Using SevenNet 0.13.0, the mean nearest-neighbour distances of 11 crystals that contain tungsten were calculated with SevenNet-l3i5. The results are set out in the table below. The mean atomic mass follows from the formula of each crystal and is not among the calculated results.

```json
[
  {"crystal": "W3MoSi6Ge2", "structure": "C2/m", "mean nearest-neighbour distance (Å)": 2.634, "mean atomic mass (u)": 80},
  {"crystal": "TaWMo2C4", "structure": "P-6m2", "mean nearest-neighbour distance (Å)": 2.105, "mean atomic mass (u)": 76},
  {"crystal": "HfWO5", "structure": "Pm", "mean nearest-neighbour distance (Å)": 1.930, "mean atomic mass (u)": 63},
  {"crystal": "WMo3Si8", "structure": "C2/m", "mean nearest-neighbour distance (Å)": 2.604, "mean atomic mass (u)": 58},
  {"crystal": "ZrTaW2Si4", "structure": "Pm", "mean nearest-neighbour distance (Å)": 2.519, "mean atomic mass (u)": 94},
  {"crystal": "WMoSi2Ge2", "structure": "Cm", "mean nearest-neighbour distance (Å)": 2.662, "mean atomic mass (u)": 80},
  {"crystal": "NbW2C3", "structure": "Cm", "mean nearest-neighbour distance (Å)": 2.192, "mean atomic mass (u)": 83},
  {"crystal": "NiWPb2O6", "structure": "Fm-3m", "mean nearest-neighbour distance (Å)": 2.144, "mean atomic mass (u)": 75},
  {"crystal": "Co2WSi", "structure": "Heusler", "mean nearest-neighbour distance (Å)": 2.511, "mean atomic mass (u)": 82},
  {"crystal": "TaW4C5", "structure": "P-6m2", "mean nearest-neighbour distance (Å)": 2.196, "mean atomic mass (u)": 98},
  {"crystal": "Al12W", "structure": "Im-3", "mean nearest-neighbour distance (Å)": 2.735, "mean atomic mass (u)": 39}
]
```

Looking down the column for mean nearest-neighbour distance, we find the largest value for Al12W (2.735 Å) and the smallest for HfWO5 (1.930 Å). There is no obvious connection here between mean nearest-neighbour distance and mean atomic mass.

Not every crystal considered here is necessarily one that can be made. Calculations of this type do not decide the question, and some of the crystals exist only on paper.